The table lists the maximum atomic spin moment and gap between filled and empty levels of 6 point defects in crystals that contain germanium, calculated with SCAN in VASP 6.6.1. All structures had first been relaxed with PBEsol.

| crystal | crystal structure | defect | max. spin moment of an atom (μB) | gap between filled and empty levels (eV) |
|---|---|---|---|---|
| Si2GeN4 | P2_1/m | Si vacancy (site 2 of 2), cell of 27 atoms | 0.72 | 0.000 |
| YNbGe2O8 | I-4 | In-doped, cell of 24 atoms | 0.14 | 0.000 |
| Y2Ge2O7 | C2/m | Ca-doped, cell of 33 atoms | 0.23 | 0.041 |
| Si3Ge3N8 | R3 | Si vacancy, cell of 27 atoms | 0.57 | 0.596 |
| GeSn3O8 | Pmmm | P-doped, cell of 24 atoms | 0.35 | 0.168 |
| Hf5GeN8 | Pm | 12.5% C | 0.40 | 1.360 |

Taken as a group, the 3 crystals that contain oxygen averaged 0.070 eV in gap between filled and empty levels, the remaining ones 0.652 eV. The values showed no evident connection between maximum atomic spin moment and gap between filled and empty levels.